Calculated surface energy and mean nearest-neighbour distance for films that contain strontium

This memo reports surface energy and mean nearest-neighbour distance for 20 films that contain strontium. All values come from PET-OMAD-S calculations in UPET 0.3.1.

```
crystal	crystal structure	film	surface energy (J/m²)	mean nearest-neighbour distance (Å)
Ba3SrBi2(100)	Immm	8.0 Å	0.34	3.510
CsSrBr3(100)	Pnma	4.2 Å	0.22	3.031
Sr2ZrTiO6(100)	I4/m	5.6 Å	0.98	2.007
BaSrZr2O6(100)	I-42m	11.8 Å	1.15	2.136
SrMg2N2(11-20)	P-3m1	3.6 Å	1.27	2.106
SrPtAs(11-20)	P6_3/mmc	8.6 Å	0.98	2.645
SrAu2As2(100)	P4/nmm	6.8 Å	0.53	2.705
SrSi2(001)	P4_332	4.9 Å	0.83	2.624
BaSrAlGa3(11-20)	P3m1	8.8 Å	0.78	2.775
SrIn3(0001)	P6_3/mmc	7.5 Å	0.54	3.203
SrB2C2(101)	I4/mcm	8.9 Å	1.30	1.731
Sr2HfO4(010)	Pbam	5.2 Å	1.25	2.135
SrPd2As2(100)	P4/nmm	4.4 Å	0.71	2.575
SrLiSb(010)	Pnma	7.1 Å	0.68	2.907
SrCaF4(11-20)	R-3m	7.9 Å	0.57	2.313
BaSrO2(110)	P4/mmm	8.2 Å	0.43	2.562
SrGa2CdPd(110)	P4/nmm	4.4 Å	0.79	2.668
SrZrAl2Ge2(010)	Imm2	4.2 Å	0.86	2.638
SrTe(110)	rock salt	14.0 Å	0.61	3.231
SrCuSb(11-20)	P6_3/mmc	8.9 Å	0.85	2.731
```

Crystals with a higher surface energy mostly have a smaller mean nearest-neighbour distance. The trend fails for BaSrAlGa3(11-20) against BaSrO2(110): BaSrAlGa3(11-20) leads in surface energy (0.78 J/m² against 0.43 J/m²), but its mean nearest-neighbour distance is larger (2.775 Å against 2.562 Å). SrCaF4(11-20) and SrCuSb(11-20) form another counterexample. SrCuSb(11-20) carries the higher surface energy of the two, 0.85 J/m² to 0.57 J/m², yet SrCuSb(11-20) ends up with a larger mean nearest-neighbour distance, 2.731 Å versus 2.313 Å. SrB2C2(101) tops the table in surface energy with 1.30 J/m². CsSrBr3(100) sits at the bottom with 0.22 J/m².